### Calculated formation energy, density of states near the Fermi level and density of crystals of space group Amm2 that contain carbon

Listed in the table are the formation energy, density of states near the Fermi level and density of 7 crystals of space group Amm2 that contain carbon, computed with PBEsol using the VASP code.

```
crystal   formation energy (eV/atom)  DOS within 0.2 eV of the Fermi level (states/eV per atom)  density (g/cm³)
VMnC2                          0.144                                                        0.8            6.872
YNiC2                         -0.413                                                        0.3            6.030
TaMnC2                         0.422                                                        0.5           11.715
Si5C3                          0.436                                                        0.2            2.949
HfTi3CN3                      -1.715                                                        0.3            7.792
RbP3C5                         0.713                                                        0.1            2.315
NbMnC2                         0.354                                                        0.5            7.804
```

TaMnC2 stands out with the highest density in the table (11.715 g/cm³), while the lowest density belongs to RbP3C5 (2.315 g/cm³). A higher density and a higher density of states near the Fermi level tend to go together in these crystals, even if not every crystal fits the pattern. One exception is worth pointing out: TaMnC2 has a higher density than VMnC2 (11.715 g/cm³ against 6.872 g/cm³), but its density of states near the Fermi level is lower, 0.5 states/eV per atom compared with 0.8 states/eV per atom. If we separate out the 3 crystals that contain manganese, their density averages 8.797 g/cm³, against 4.771 g/cm³ for the others. The series VMnC2 6.872 g/cm³, NbMnC2 7.804 g/cm³, TaMnC2 11.715 g/cm³ shows a group trend: as the element that changes moves down its group, the density grows step by step.